# Calculated elastic constant C13 and Poisson's ratio of crystals of space group P6/mmm

We calculated the elastic constant C13 and Poisson's ratio of 15 crystals of space group P6/mmm. The method was PET-OMAD-S, and the program was UPET 0.3.1. The results are in the table.

| crystal | C13 (GPa) | Poisson's ratio |
|---|---|---|
| ScH2Cl | −3.34 | 0.32 |
| ZnBe5 | 18.75 | 0.17 |
| WSe3 | 20.96 | 0.31 |
| LiZn2 | 23.02 | 0.28 |
| WS3 | 25.33 | 0.29 |
| WO3 | 30.88 | 0.24 |
| InAg | 41.55 | 0.35 |
| CaZn5 | 44.18 | 0.26 |
| YSi2 | 44.59 | 0.39 |
| HfBe5 | 45.34 | 0.16 |
| YZn5 | 58.02 | 0.26 |
| SrZn2Cu3 | 60.57 | 0.31 |
| SrGa2Pt3 | 92.03 | 0.29 |
| CaPt5 | 128.47 | 0.30 |
| LuCo3B2 | 163.99 | 0.27 |

Knowing the elastic constant C13 did not help to predict the Poisson's ratio here. The two were not clearly related.